Below are volume per atom, transverse speed of sound, elastic constant C11 and density of 9 crystals of two elements, calculated with PBEsol using the unnamed plane-wave code.

```
crystal	volume per atom (Å³)	transverse speed of sound (km/s)	C11 (GPa)	density (g/cm³)
ThSn3 (Cu3Au type)	25.74	1.970	111	9.484
CdAu5 (F-43m)	18.66	1.217	153	16.276
Ge3C (P3m1)	16.96	2.935	142	5.626
NiAg3 (P-6m2)	15.14	2.070	216	10.482
Lu2O3 (P-4m2)	14.43	2.300	206	9.156
V4W3 (I4/mmm)	14.08	1.927	379	12.727
TiIr7 (Fm-3m)	14.05	3.364	586	20.580
NbC (zinc blende)	13.83	3.274	298	6.300
FeCo3 (Cu3Au type)	10.60	3.301	294	9.109
```

The volume per atom and the elastic constant C11 tend to move in opposite directions: larger volume per atom, lower elastic constant C11. V4W3 breaks the pattern relative to FeCo3, with a larger volume per atom (14.08 Å³ vs 10.60 Å³) but a higher elastic constant C11 (379 GPa vs 294 GPa). TiIr7 tops the table in elastic constant C11 with 586 GPa, while ThSn3 sits at the bottom with 111 GPa.